### Crystals that contain sodium: mean nearest-neighbour distance, maximum atomic spin moment and band gap

The table lists the mean nearest-neighbour distance, maximum atomic spin moment and band gap of 7 crystals that contain sodium, calculated with r2SCAN in VASP. The mean atomic mass in the table is not a calculated result but follows directly from the formula.

```
crystal           structure  mean atomic mass (u)  mean nearest-neighbour distance (Å)  max. spin moment of an atom (μB)  band gap (eV)
NaFeAs2O6                R3                 32.47                                 1.85                              4.08          1.256
NaLaRu2O6              Imm2                 46.00                                 2.06                              1.43          0.000
Na2CoF6               Fm-3m                 24.32                                 2.03                              3.46          0.525
NaMnF3     cubic perovskite                 26.98                                 2.24                              4.62          0.854
NaLa2FeO6               R-3                 45.26                                 2.00                              2.58          1.287
NaMoF6                Fm-3m                 29.12                                 1.94                              0.89          0.000
NaVAgF6               F-43m                 32.87                                 2.03                              1.02          0.000
```

- The 3 crystals that contain oxygen have a mean band gap of 0.848 eV, while the others have one of 0.345 eV.
- Crystals with a larger maximum atomic spin moment mostly have a larger band gap as well.
- NaMnF3 and NaLa2FeO6 break the pattern. The maximum atomic spin moment is 4.62 μB for NaMnF3 and 2.58 μB for NaLa2FeO6, yet the band gap of NaMnF3, 0.854 eV, is smaller than the 1.287 eV of NaLa2FeO6.